Calculated degree of spin polarisation near the Fermi level and net spin moment per atom of crystals that contain nitrogen

The table below lists the degree of spin polarisation near the Fermi level and net spin moment per atom of 9 crystals that contain nitrogen, calculated with LDA (VWN) in FLEUR MaX-R8.1. The geometries were not relaxed in these calculations but taken from an earlier relaxation with PBEsol.

| crystal | structure | degree of spin polarisation (%) | net moment per atom (μB) |
|---|---|---|---|
| Ta4Cr2N3 | C2/m | 3.26 | 0.1 |
| Hf3VN4 | Pm-3m | 28.05 | 0.2 |
| Ti2CrN3 | P-3m1 | 19.45 | 0.3 |
| TiCr2MoN4 | P2/m | 14.01 | 0.5 |
| HfTiCr2N4 | P2/m | 45.75 | 0.5 |
| SmTi2AlN | P4/mmm | 62.55 | 1.2 |
| Fe4N | Pm-3m | 20.31 | 1.4 |
| GdN | rock salt | 62.62 | 3.5 |
| GdN | NiAs type | 98.81 | 3.5 |

The degree of spin polarisation near the Fermi level ranges from 3.26 % for Ta4Cr2N3 to 98.81 % for GdN (NiAs type). Crystals with a higher degree of spin polarisation near the Fermi level tend to have a larger net spin moment per atom as well. Hf3VN4 and TiCr2MoN4 run against this tendency. Hf3VN4 has the higher degree of spin polarisation near the Fermi level of the two (28.05 % against 14.01 %), yet its net spin moment per atom is smaller (0.2 μB against 0.5 μB). The same departure is seen for HfTiCr2N4 relative to Fe4N. Although HfTiCr2N4 has the higher degree of spin polarisation near the Fermi level (45.75 % against 20.31 % for Fe4N), its net spin moment per atom, 0.5 μB, is smaller than that of Fe4N, which is 1.4 μB. A similar degree of spin polarisation near the Fermi level does not imply a similar net spin moment per atom: SmTi2AlN (62.55 %) and GdN (rock salt) (62.62 %) have values of the net spin moment per atom of 1.2 μB and 3.5 μB.